### Values of work function and density of states near the Fermi level for films with (001) faces that contain carbon

The table lists work function and density of states near the Fermi level for 6 films with (001) faces that contain carbon. All values were calculated with LDA in VASP. All calculations start from structures relaxed with PBEsol.

```
crystal       crystal structure                    film  work function (eV)  DOS within 0.2 eV of the Fermi level (states/eV per atom)
Ti4Si3C(001)                  –  10 Å, C at the surface                3.43                                                       0.76
TaNb2C3(001)             I4/mmm                   6.7 Å                3.76                                                       0.39
TiTa2C3(001)             I4/mmm                  13.2 Å                3.93                                                       0.33
ZrC(001)              rock salt                  14.0 Å                4.29                                                       0.17
HfC(001)              rock salt                  13.8 Å                4.44                                                       0.13
TiC(001)              rock salt                  12.9 Å                4.87                                                       0.14
```

Ti4Si3C(001) has the highest density of states near the Fermi level in the table, 0.76 states/eV per atom. HfC(001) has the lowest density of states near the Fermi level, 0.13 states/eV per atom. In general, the larger the work function, the lower the density of states near the Fermi level. Compare TiC(001) and HfC(001). The work function is larger for TiC(001) (4.87 eV) than for HfC(001) (4.44 eV). The density of states near the Fermi level is higher for TiC(001) (0.14 states/eV per atom) than for HfC(001) (0.13 states/eV per atom).